# Computed minimum optical phonon frequency, mean nearest-neighbour distance and maximum zone-centre phonon frequency without LO shift of crystals with the Heusler structure

For 20 crystals with the Heusler structure, minimum optical phonon frequency, mean nearest-neighbour distance and maximum zone-centre phonon frequency without LO shift were calculated with PBEsol in GPAW and are given in the table.

```json
[
  {"crystal": "SrCaHg2", "min. optical phonon at Γ (cm⁻¹)": 49, "mean nearest-neighbour distance (Å)": 3.32, "max. phonon at Γ, no LO shift (cm⁻¹)": 151.3},
  {"crystal": "SrTlHg2", "min. optical phonon at Γ (cm⁻¹)": 61, "mean nearest-neighbour distance (Å)": 3.26, "max. phonon at Γ, no LO shift (cm⁻¹)": 113.6},
  {"crystal": "Lu2TlAg", "min. optical phonon at Γ (cm⁻¹)": 66, "mean nearest-neighbour distance (Å)": 3.11, "max. phonon at Γ, no LO shift (cm⁻¹)": 103.8},
  {"crystal": "Ca2AuAs", "min. optical phonon at Γ (cm⁻¹)": 65, "mean nearest-neighbour distance (Å)": 3.10, "max. phonon at Γ, no LO shift (cm⁻¹)": 194.7},
  {"crystal": "NaLi2Sb", "min. optical phonon at Γ (cm⁻¹)": 140, "mean nearest-neighbour distance (Å)": 2.93, "max. phonon at Γ, no LO shift (cm⁻¹)": 302.2},
  {"crystal": "Li2CdPb", "min. optical phonon at Γ (cm⁻¹)": 73, "mean nearest-neighbour distance (Å)": 2.92, "max. phonon at Γ, no LO shift (cm⁻¹)": 292.7},
  {"crystal": "Ta2CdMo", "min. optical phonon at Γ (cm⁻¹)": 115, "mean nearest-neighbour distance (Å)": 2.82, "max. phonon at Γ, no LO shift (cm⁻¹)": 194.8},
  {"crystal": "LiSc2Ru", "min. optical phonon at Γ (cm⁻¹)": 161, "mean nearest-neighbour distance (Å)": 2.80, "max. phonon at Γ, no LO shift (cm⁻¹)": 397.3},
  {"crystal": "NaLi2As", "min. optical phonon at Γ (cm⁻¹)": 153, "mean nearest-neighbour distance (Å)": 2.77, "max. phonon at Γ, no LO shift (cm⁻¹)": 332.6},
  {"crystal": "Ta2GaMo", "min. optical phonon at Γ (cm⁻¹)": 97, "mean nearest-neighbour distance (Å)": 2.77, "max. phonon at Γ, no LO shift (cm⁻¹)": 211.2},
  {"crystal": "LiLuCu2", "min. optical phonon at Γ (cm⁻¹)": 93, "mean nearest-neighbour distance (Å)": 2.76, "max. phonon at Γ, no LO shift (cm⁻¹)": 341.8},
  {"crystal": "LiGa2Ag", "min. optical phonon at Γ (cm⁻¹)": 125, "mean nearest-neighbour distance (Å)": 2.74, "max. phonon at Γ, no LO shift (cm⁻¹)": 306.1},
  {"crystal": "NbAlOs2", "min. optical phonon at Γ (cm⁻¹)": 190, "mean nearest-neighbour distance (Å)": 2.67, "max. phonon at Γ, no LO shift (cm⁻¹)": 314.4},
  {"crystal": "LiAl2Pd", "min. optical phonon at Γ (cm⁻¹)": 197, "mean nearest-neighbour distance (Å)": 2.62, "max. phonon at Γ, no LO shift (cm⁻¹)": 436.5},
  {"crystal": "MnCo2Pb", "min. optical phonon at Γ (cm⁻¹)": 181, "mean nearest-neighbour distance (Å)": 2.60, "max. phonon at Γ, no LO shift (cm⁻¹)": 227.9},
  {"crystal": "Al2CoPt", "min. optical phonon at Γ (cm⁻¹)": 165, "mean nearest-neighbour distance (Å)": 2.56, "max. phonon at Γ, no LO shift (cm⁻¹)": 332.0},
  {"crystal": "Co2PdGe", "min. optical phonon at Γ (cm⁻¹)": 151, "mean nearest-neighbour distance (Å)": 2.52, "max. phonon at Γ, no LO shift (cm⁻¹)": 245.9},
  {"crystal": "Ni2ReSi", "min. optical phonon at Γ (cm⁻¹)": 163, "mean nearest-neighbour distance (Å)": 2.49, "max. phonon at Γ, no LO shift (cm⁻¹)": 243.6},
  {"crystal": "VNi2Si", "min. optical phonon at Γ (cm⁻¹)": 142, "mean nearest-neighbour distance (Å)": 2.45, "max. phonon at Γ, no LO shift (cm⁻¹)": 300.9},
  {"crystal": "CrBe2Co", "min. optical phonon at Γ (cm⁻¹)": 232, "mean nearest-neighbour distance (Å)": 2.30, "max. phonon at Γ, no LO shift (cm⁻¹)": 560.4}
]
```

A tendency showed between mean nearest-neighbour distance and minimum optical phonon frequency: as one rose, the other mostly fell. Against this tendency, NbAlOs2 had a larger mean nearest-neighbour distance than VNi2Si (2.67 Å and 2.45 Å) but a higher minimum optical phonon frequency (190 cm⁻¹ and 142 cm⁻¹).

The tendency also failed for NaLi2Sb compared with LiLuCu2: the mean nearest-neighbour distance was 2.93 Å for NaLi2Sb and 2.76 Å for LiLuCu2, so NaLi2Sb had the larger mean nearest-neighbour distance, but the minimum optical phonon frequency of NaLi2Sb (140 cm⁻¹) was higher than that of LiLuCu2 (93 cm⁻¹). At the top of the range in mean nearest-neighbour distance stood SrCaHg2 with 3.32 Å, and at the bottom CrBe2Co with 2.30 Å.